## Single layers that contain oxygen: band gap and effective electron mass

For 8 single layers that contain oxygen, I calculated band gap and effective electron mass with GLLB-SC in GPAW 26.7.0, and the table collects them. All calculations start from structures already relaxed with PBEsol.

| crystal | band gap (eV) | electron mass (mₑ) |
|---|---|---|
| ZrMo2O8 | 5.714 | 0.84 |
| Pb3SO6 | 4.741 | 0.60 |
| PbO | 4.917 | 0.41 |
| Ba3SO6 | 7.035 | 0.61 |
| ScBCO | 1.653 | 0.68 |
| GaBCO | 2.831 | 0.55 |
| WMoO4 | 1.726 | 0.46 |
| InBCO | 1.887 | 0.62 |

Comparing effective electron mass with band gap across the table, I don't see a clear pattern. If you take the 3 crystals that contain boron, their band gap averages 2.124 eV, while the rest come to 4.827 eV. For ScBCO the band gap is 1.653 eV, the smallest in the set, whereas Ba3SO6 reaches 7.035 eV, the largest. Pb3SO6 and Ba3SO6 have nearly the same effective electron mass (0.60 mₑ and 0.61 mₑ), yet their band gap differs clearly, 4.741 eV against 7.035 eV.